### A survey of bulk modulus, volume per atom and transverse speed of sound in crystals that contain oxygen

Using SIESTA 5.4.2 with LDA, the bulk modulus, volume per atom and transverse speed of sound were calculated for 8 crystals that contain oxygen, and the results are gathered in the table.

| crystal | bulk modulus (GPa) | volume per atom (Å³) | transverse speed of sound (km/s) |
|---|---|---|---|
| Zn3CdO4 (Pm-3m) | 195 | 10.30 | 3.18 |
| RbAlO2 (Fd-3m) | 104 | 15.75 | 3.32 |
| WO3 (P6/mmm) | 193 | 14.81 | 4.31 |
| CaAg2GeO4 (I-42m) | 108 | 14.62 | 1.36 |
| TiO2 (Fd-3m) | 101 | 23.76 | 3.03 |
| ZnCdO2 (P4/mmm) | 183 | 11.15 | 2.96 |
| BaSiO3 (cubic perovskite) | 208 | 10.61 | 4.74 |
| TiO2 (I4_1/amd) | 193 | 11.05 | 3.54 |

The largest volume per atom in the table belongs to TiO2 (Fd-3m) (23.76 Å³), and the smallest to Zn3CdO4 (10.30 Å³). There is a general trend for the bulk modulus to be lower where the volume per atom is larger. Still, there are departures from the trend, such as WO3 and ZnCdO2. Here WO3 has the larger volume per atom, at 14.81 Å³ against 11.15 Å³, while its bulk modulus is higher, at 193 GPa against 183 GPa.